Table of formation energy, density and volume per atom for crystals of space group Fm-3m

Here I have collected formation energy, density and volume per atom for 12 crystals of space group Fm-3m. All values were calculated with MACE-MPA-0, using MACE 0.3.16.

```
crystal,formation energy (eV/atom),density (g/cm³),volume per atom (Å³)
K2SnBr6,-1.348,3.50,35.651
Cs2InAgBr6,-1.315,4.52,35.541
K2SeBr6,-1.059,3.40,34.560
La2ScFeSe6,-1.161,5.95,23.771
LaNbPb2O6,-2.227,7.56,16.311
Ba2NaIO6,-1.973,5.69,15.184
NiW3,0.263,17.06,14.847
Ba2TaInO6,-2.821,7.49,14.784
Ba2LaPO6,-2.801,6.29,14.280
BaTi2SnO6,-2.788,5.85,12.701
ZnFe6HgC2,0.117,9.18,11.305
LuAl2BiO6,-2.714,8.47,10.467
```

There is a tendency for the volume per atom to go down as the density goes up, with some exceptions. LaNbPb2O6 and BaTi2SnO6 go against this tendency. LaNbPb2O6 has the higher density (7.56 g/cm³ against 5.85 g/cm³), yet its volume per atom is larger (16.311 Å³ against 12.701 Å³).

The higher density of LaNbPb2O6 compared with BaTi2SnO6 is explained by atomic mass alone. Its atoms weigh 74 u on average, against 45 u for BaTi2SnO6, and this outweighs its larger volume per atom, because density is mean atomic mass over volume per atom. La2ScFeSe6 likewise does not follow the pattern when set beside Ba2NaIO6. With 5.95 g/cm³ against 5.69 g/cm³, its density is higher, while its volume per atom is larger: 23.771 Å³ for La2ScFeSe6 and 15.184 Å³ for Ba2NaIO6. Density is mean atomic mass divided by volume per atom. For La2ScFeSe6 the volume per atom is larger than for Ba2NaIO6, but the mean atomic mass is 85 u compared with 52 u. The heavier atoms are therefore what makes La2ScFeSe6 the denser crystal. For the 3 entries that contain bromine, the mean density is 3.81 g/cm³. The remaining entries give 8.17 g/cm³. La2ScFeSe6 and BaTi2SnO6 are almost equal in density, at 5.95 g/cm³ and 5.85 g/cm³, but clearly apart in volume per atom, at 23.771 Å³ and 12.701 Å³. The density is highest for NiW3, with 17.06 g/cm³, and lowest for K2SeBr6, with 3.40 g/cm³.